Worked example: Fermi velocities of crystals that contain carbon

In this example, 16 crystals that contain carbon are compared. Their Fermi velocities were calculated with PBE, using FLEUR MaX-R8.1. The mean atomic mass is not calculated in the same way as the other columns. It is obtained from the formula alone.

| crystal | structure | mean Fermi velocity (×10⁵ m/s) | mean atomic mass (u) |
|---|---|---|---|
| TiWC | P3m1 | 2.20 | 81.2 |
| TaMoCN | P3m1 | 3.59 | 75.7 |
| NbVBC | R3m | 3.62 | 41.7 |
| ZrVCN | R3m | 3.89 | 42.0 |
| ZrHfCN | P3m1 | 3.92 | 73.9 |
| GeSn2C | R3m | 4.48 | 80.5 |
| ZrMoC2 | R-3m | 4.92 | 52.8 |
| NbMoCN | R3m | 5.22 | 53.7 |
| MoC | WC type | 5.49 | 54.0 |
| ZrWC2 | R-3m | 5.92 | 74.8 |
| TaC | P6_3/mmc | 6.07 | 96.5 |
| TiTaC2 | R-3m | 6.63 | 63.2 |
| SiC | Pmma | 7.72 | 20.0 |
| HfNbCN | P4/mmm | 7.73 | 74.4 |
| TaWC2 | P4/mmm | 8.16 | 97.2 |
| Hf2CN | P4/mmm | 8.95 | 95.7 |

For Hf2CN, the Fermi velocity is highest in the table, at 8.95 ×10⁵ m/s. For TiWC, it is lowest, at 2.20 ×10⁵ m/s. A clear link between Fermi velocity and mean atomic mass is not apparent in this set of crystals. SiC and HfNbCN have nearly the same Fermi velocity, 7.72 ×10⁵ m/s and 7.73 ×10⁵ m/s, but clearly different values of mean atomic mass: 20.0 u for SiC and 74.4 u for HfNbCN.